## Band gaps of crystals of space group I-4m2

Calculated values of band gaps are given for 7 crystals of space group I-4m2. The calculations used optB88-vdW in VASP 6.6.1. Structures come from an earlier relaxation with PBE. The mean atomic mass column follows directly from each formula and was not calculated. Some of these crystals exist only on paper, and calculations like these do not show which of them can be made.

\begin{tabular}{lrr}
\hline
crystal & mean atomic mass (u) & band gap (eV) \\
\hline
MgTa2PbN4 & 81 & 0.0 \\
In3AsP2 & 80 & 0.0 \\
ZnCd2S3 & 64 & 1.1 \\
Ga3AsP2 & 58 & 0.9 \\
HfGe2SnO8 & 48 & 2.1 \\
ZrHfSi2O8 & 38 & 4.7 \\
KAlH4 & 12 & 3.8 \\
\hline
\end{tabular}

As a tendency, a higher mean atomic mass goes with a smaller band gap. Compare ZnCd2S3 with Ga3AsP2: the mean atomic mass is 64 u against 58 u, so higher for ZnCd2S3, while the band gap of ZnCd2S3 is larger, 1.1 eV against 0.9 eV.